For 11 crystals of space group I-42d, the band gaps given here were obtained from calculations with LDA, performed in GPAW. The mean atomic mass follows from the formula of each compound and is included for reference, not as a calculated result.

```
crystal  mean atomic mass (u)  band gap (eV)
InAlN2                  42.45          1.537
Ga2AsP                  61.34          1.098
GaAuS2                  82.70          0.000
ZnSnP2                  61.51          0.801
InCuSe2                 84.08          0.000
AlAgS2                  49.74          1.797
ZnSnSb2                106.90          0.000
GaAlP2                  39.66          1.459
YGaN2                   46.66          2.431
GaAlN2                  31.18          3.031
GaAgSe2                 83.88          0.161
```

As a rule, though with some deviations, the crystals whose band gap is larger are those whose mean atomic mass is lower. One deviation concerns AlAgS2 and GaAlP2. The band gap is larger for AlAgS2, at 1.797 eV against 1.459 eV, but the mean atomic mass of AlAgS2, 49.74 u, is higher than that of GaAlP2, 39.66 u. Band gaps calculated with LDA are generally smaller than measured values.